## Crystals of three elements: net spin moment per atom and density of states near the Fermi level

Below are 16 crystals of three elements. The columns give their net spin moment per atom and density of states near the Fermi level. These values come from PBEsol calculations in VASP. The column for mean atomic mass needs no calculation. It follows directly from the formula.

```
crystal	structure	net moment per atom (μB)	mean atomic mass (u)	DOS within 0.2 eV of the Fermi level (states/eV per atom)
Mn2SiB	Pmn2_1	0.82	37.2	0.5
KVS2	R3m	0.50	38.5	1.1
CeGa3B3	R3m	0.16	54.5	1.1
SrMnSi	P4/nmm	0.67	56.9	0.7
Fe4CoNi5	P4/mmm	1.47	57.6	0.7
LaFeS3	cubic perovskite	0.51	58.2	0.8
FeCo2Ni2	C2/m	1.41	58.2	1.1
CoNi6Pt	Pmm2	0.74	75.8	1.5
TaMn2Al	Heusler	0.50	79.5	0.8
BaFe2Se4	I4/m	0.19	80.7	0.7
LuMnCo	Imma	0.44	96.3	1.0
LuInCo2	Pmma	0.54	101.9	1.3
Fe3NiPt2	P4/mmm	1.67	102.7	1.0
FeCoAu	Pmm2	1.49	103.9	0.9
CoCu2Pt3	P3m1	0.38	128.5	0.7
GdInPt4	F-43m	1.16	175.4	0.6
```

In this table, the net spin moment per atom and the mean atomic mass show no clear relation. The mean net spin moment per atom is 1.32 μB for the 4 crystals that contain nickel. It is 0.61 μB for the others. The largest net spin moment per atom belongs to Fe3NiPt2, with 1.67 μB. The smallest belongs to CeGa3B3, with 0.16 μB.